This entry collects the electron affinity and minimum direct gap of 14 films with (110) faces. The values are results of r2SCAN calculations performed with VASP.

```
crystal,crystal structure,film,electron affinity (eV),minimum direct gap (eV)
Li2S(110),antifluorite,4.0 Å,1.5,4.026
SrS(110),rock salt,4.2 Å,1.6,3.198
SrCaOsH6(110),F-43m,10.4 Å,1.7,2.308
AlN(110),rock salt,10.0 Å,3.2,1.534
ZnSe(110),zinc blende,11.9 Å,3.7,2.249
HgCdTe2(110),Pmc2_1,4.0 Å,3.8,1.593
Si3Ge(110),Cmcm,"19.0 Å, H-capped",3.8,1.045
Cd2TeSe(110),–,"9 Å, Te at the surface",3.9,1.641
InSb(110),zinc blende,13.8 Å,4.0,0.786
TiO2(110),I4_1/amd,4.0 Å,4.0,2.251
MgSnAs2(110),I-42d,4.3 Å,4.1,1.582
AgGaS2(110),I-42d,18.0 Å,4.3,1.886
SnSiO4(110),C222_1,15.4 Å,5.4,3.462
GeO2(110),rutile,6.3 Å,5.9,2.574
```

Of the crystals in the table, Li2S(110) has the largest minimum direct gap, at 4.026 eV, and InSb(110) the smallest, at 0.786 eV. The values of the minimum direct gap and those of the electron affinity vary independently of one another, as far as this table shows. Taking separately the 3 crystals that contain sulfur, one obtains a mean minimum direct gap of 3.037 eV. The remaining crystals give 1.911 eV.